Crystals of space group P2/m that contain selenium: formation energy, lattice parameter b and lattice parameter a

In this section we turn to 8 crystals of space group P2/m that contain selenium, whose formation energy, lattice parameter b and lattice parameter a were calculated with r2SCAN+rVV10 using VASP and are set out in the table below.

<table>
<tr><th>crystal</th><th>formation energy (eV/atom)</th><th>b (Å)</th><th>a (Å)</th></tr>
<tr><td>PtMoSe4</td><td>-0.3260</td><td>3.5501</td><td>5.5800</td></tr>
<tr><td>PdMoSe4</td><td>-0.3061</td><td>3.5130</td><td>5.6004</td></tr>
<tr><td>PtSnSe2S2</td><td>-0.5271</td><td>3.7029</td><td>5.7742</td></tr>
<tr><td>NbPtSe4</td><td>-0.5713</td><td>3.6468</td><td>5.9462</td></tr>
<tr><td>HfPdSe4</td><td>-0.8618</td><td>3.7400</td><td>6.0024</td></tr>
<tr><td>ZrTiSe4</td><td>-1.4234</td><td>3.6791</td><td>6.1220</td></tr>
<tr><td>HfPt2SnSe8</td><td>-0.6815</td><td>3.7629</td><td>6.3907</td></tr>
<tr><td>Sb4Te3Se3</td><td>-0.1891</td><td>4.1628</td><td>7.1411</td></tr>
</table>

The largest lattice parameter a in the table belongs to Sb4Te3Se3 and the smallest to PtMoSe4, the two values being 7.1411 Å and 5.5800 Å. A tendency can be seen between the two properties, in that a larger lattice parameter a usually comes with a larger lattice parameter b. A departure from this tendency is seen for PdMoSe4 and PtMoSe4. Of the two, PdMoSe4 has the larger lattice parameter a, 5.6004 Å compared with 5.5800 Å, whereas its lattice parameter b, 3.5130 Å, is smaller than the 3.5501 Å of PtMoSe4.